This table holds calculated values of the electron affinity and band gap for 16 films with (11-20) faces that contain oxygen. The calculations were done in the unnamed plane-wave code at the r2SCAN level. We take the crystal structures as relaxed earlier with PBE.

```
crystal           crystal structure    film  electron affinity (eV)  band gap (eV)
Ga2CO(11-20)                   P3m1   6.7 Å                    5.15           0.17
CoAgO2(11-20)              P6_3/mmc   7.2 Å                    4.56           0.17
In2CO(11-20)                    R3m   7.4 Å                    4.78           0.17
NaFeO2(11-20)                  R-3m   6.1 Å                    1.80           0.78
HgSnCO(11-20)                   R3m   7.2 Å                    4.65           0.85
Zn3GeO4(11-20)                  R3m   8.5 Å                    4.47           1.28
La2AlFeO6(11-20)                R-3  11.1 Å                    4.11           1.38
MgZnCdO3(11-20)                P3m1   4.7 Å                    4.05           1.51
AlInO3(11-20)                   R3m   9.8 Å                    4.20           1.78
RbScO2(11-20)              P6_3/mmc   8.2 Å                    0.63           2.39
LaAgO2(11-20)              P6_3/mmc   7.7 Å                    1.62           2.82
KSbO3(11-20)                    R-3   5.5 Å                    3.47           2.96
NaLaSeO(11-20)                  R3m   4.0 Å                    1.92           3.11
MgTiO3(11-20)                   R-3  10.2 Å                    3.89           3.26
LiNbO3(11-20)                   R3c  10.4 Å                    3.44           3.55
KBrO3(11-20)                    R3m  12.1 Å                    2.12           4.69
```

There is a general tendency for the band gap to be smaller in crystals whose electron affinity is larger. Compare AlInO3(11-20) with NaFeO2(11-20). Although the electron affinity of AlInO3(11-20) (4.20 eV) is larger than that of NaFeO2(11-20) (1.80 eV), the band gap of AlInO3(11-20) (1.78 eV) is larger than that of NaFeO2(11-20) (0.78 eV). Likewise, LiNbO3(11-20) and RbScO2(11-20) do not follow the tendency. With 3.44 eV, the electron affinity of LiNbO3(11-20) is larger than the 0.63 eV of RbScO2(11-20), but its band gap of 3.55 eV is larger than the 2.39 eV found for RbScO2(11-20). Among these crystals, Ga2CO(11-20) has the largest electron affinity, at 5.15 eV, and RbScO2(11-20) the smallest electron affinity, at 0.63 eV.